## On the mean nearest-neighbour distance and density of states near the Fermi level of crystals of space group P4/mmm

For 13 crystals of space group P4/mmm, the mean nearest-neighbour distance and density of states near the Fermi level were calculated with PBEsol using ABINIT 10.8.3, and the results are gathered in the following table.

| crystal | mean nearest-neighbour distance (Å) | DOS within 0.2 eV of the Fermi level (states/eV per atom) |
|---|---|---|
| ZrHf3N4 | 2.2436 | 0.3 |
| Ni5GeAs | 2.3677 | 0.6 |
| Ga2TeS | 2.7654 | 0.3 |
| TiNbN2 | 2.1463 | 0.5 |
| RbWN2F | 2.1747 | 0.3 |
| KWN2F | 2.1546 | 0.3 |
| CsWN2F | 2.2088 | 0.4 |
| Al5RhWMo | 2.6981 | 0.7 |
| KSrNb2O6 | 2.1615 | 0.2 |
| KSrHf2O6 | 2.2193 | 0.6 |
| HfWO4 | 2.1266 | 0.7 |
| KSrTi2O6 | 2.1071 | 0.4 |
| Ga2SbP | 2.7050 | 0.5 |

For the crystals considered here, knowing the mean nearest-neighbour distance says little about the density of states near the Fermi level, as no consistent relation between them can be seen. The series KWN2F 2.1546 Å, RbWN2F 2.1747 Å, CsWN2F 2.2088 Å replaces one element by its heavier counterparts in the same group, and with each replacement the mean nearest-neighbour distance increases. TiNbN2 and KSrNb2O6 have nearly the same mean nearest-neighbour distance, 2.1463 Å and 2.1615 Å, yet their values of density of states near the Fermi level differ clearly, at 0.5 states/eV per atom and 0.2 states/eV per atom.